A table of mean nearest-neighbour distances for crystals that contain cadmium

Calculations with PBE in the unnamed plane-wave code provide the mean nearest-neighbour distances of the 12 crystals that contain cadmium gathered in the table below. Unlike the other columns, the mean atomic mass requires no calculation of this kind, since it is fixed by the formula alone.

```
crystal,mean atomic mass (u),mean nearest-neighbour distance (Å)
Zn3CdO4 (Pm),46.6,2.016
Zn3Cd2O5 (Imm2),50.1,2.042
ZnCdSeS (Pmm2),72.2,2.462
CdAg2IN (P4/mmm),93.8,2.494
Zn3CdSe4 (P3m1),78.1,2.505
Cd2HgS3 (Cmc2_1),86.9,2.569
CdSnAsP (I2_12_12_1),84.3,2.597
BaCdPF (P4/nmm),74.9,2.694
Cd5Te4S (Cm),110.5,2.772
Cd2HgTe2Se (Imm2),126.6,2.791
Cd3As2 (Pn-3m),97.4,2.798
Ti2CdPb (I4/mmm),103.8,2.949
```

The mean nearest-neighbour distance and the mean atomic mass tend to go together: where the mean nearest-neighbour distance is larger, the mean atomic mass is mostly higher as well. The tendency does not hold everywhere. Compared with CdAg2IN, BaCdPF has the larger mean nearest-neighbour distance (2.694 Å against 2.494 Å) but a mean atomic mass that is lower, 74.9 u against 93.8 u. The mean nearest-neighbour distances range from 2.016 Å for Zn3CdO4 up to 2.949 Å for Ti2CdPb.